Comparison of density, band gap and volume per atom across crystals of three elements

For 6 crystals of three elements, the density, band gap and volume per atom were calculated with LDA in Quantum ESPRESSO. The results follow.

| crystal | density (g/cm³) | band gap (eV) | volume per atom (Å³) |
|---|---|---|---|
| ZrSO (P2_13) | 5.2 | 2.29 | 14.9 |
| B2SbP (P-4m2) | 5.1 | 0.55 | 14.2 |
| AlIn5N6 (P31m) | 6.7 | 0.36 | 14.1 |
| TaBrN (P-3m1) | 9.1 | 0.00 | 16.8 |
| KMo3Te3 (P6_3/m) | 6.8 | 0.00 | 24.7 |
| Nb2VN3 (P-6m2) | 7.9 | 0.00 | 9.8 |

Dividing the table by whether the crystals contain nitrogen gives 3 crystals with a mean band gap of 0.12 eV and a remainder with a mean of 0.95 eV. A larger band gap generally goes with a lower density. An exception is ZrSO. With a larger band gap than B2SbP (2.29 eV and 0.55 eV), it has the higher density (5.2 g/cm³ and 5.1 g/cm³).